We look at 9 crystals that contain oxygen in this table. The band gaps were calculated with PBEsol, using ABINIT. We did not relax the structures with the same method. That step was done with r2SCAN. No calculation is behind the mean atomic mass. You can read it off the formula.

| crystal | structure | mean atomic mass (u) | band gap (eV) |
|---|---|---|---|
| CaO2 | I4/mmm | 24.03 | 2.8 |
| Si2SnO6 | C2 | 30.10 | 3.4 |
| SrO2 | I4/mmm | 39.87 | 2.8 |
| HfTeH2O6 | R-3 | 40.41 | 3.0 |
| K2TaNbO6 | R3m | 44.80 | 2.1 |
| BaO2 | I4/mmm | 56.44 | 2.1 |
| Hf3TiO8 | P2/m | 59.28 | 2.3 |
| Ba2HfTiO6 | Fm-3m | 59.70 | 2.4 |
| Ba3HfSn2O9 | P4/mmm | 64.79 | 1.5 |

The mean atomic mass and the band gap mostly move in opposite directions here. Where the mean atomic mass is higher, the band gap is usually smaller. Compare Ba2HfTiO6 with K2TaNbO6. The mean atomic mass is 59.70 u for Ba2HfTiO6 and 44.80 u for K2TaNbO6. By the tendency, you would expect the opposite of what we find: the band gap of Ba2HfTiO6 is larger, 2.4 eV against 2.1 eV. The band gap spans a range from 1.5 eV for Ba3HfSn2O9 to 3.4 eV for Si2SnO6. The mean band gap is 2.0 eV for the 3 crystals that contain barium. It is 2.7 eV for all the others.